### Computed electron affinity and band gap across films with (110) faces

What follows is a table of electron affinity and band gap for 13 films with (110) faces, computed with HSE06@PBE in GPAW 26.7.0. Before these runs, all structures were relaxed with PBEsol.

```
crystal        crystal structure                    film  electron affinity (eV)  band gap (eV)
ZnCdTe2(110)               I-42d                   8.9 Å                    3.31          2.372
Na4H3F(110)               P4/mmm                   4.7 Å                    0.88          4.096
SnSeS(110)                  Imma                  10.6 Å                    5.05          1.312
InAlN2(110)                I-42d                   8.3 Å                    4.09          1.992
Cs2SnCl6(110)              Fm-3m                  14.6 Å                    4.17          4.037
AlP(110)                       –  12 Å, P at the surface                    4.27          1.944
NaBr(110)              rock salt                  16.7 Å                    2.00          4.818
ZnS(110)             zinc blende                   5.7 Å                    3.37          3.441
NaCl(110)              rock salt                   7.9 Å                    1.70          5.645
GaAlN2(110)               P4/mmm                  12.4 Å                    3.07          2.042
Cs2SiF6(110)               Fm-3m                   6.3 Å                    1.17          8.520
ZrO2(110)               I4_1/amd                   7.1 Å                    1.90          5.223
LuNbO4(110)             I4_1/amd                   7.6 Å                    3.08          5.623
```

SnSeS(110) has the largest electron affinity here (5.05 eV), and Na4H3F(110) the smallest (0.88 eV). Crystals with a larger band gap mostly have a smaller electron affinity, though not in every case. Against the tendency, Cs2SnCl6(110) and GaAlN2(110) stand the other way round in electron affinity: Cs2SnCl6(110) has the larger band gap (4.037 eV vs. 2.042 eV), but an electron affinity of 4.17 eV, which is larger than 3.07 eV. If you take the 3 crystals that contain sodium, their electron affinity averages 1.53 eV, while the rest come to 3.35 eV.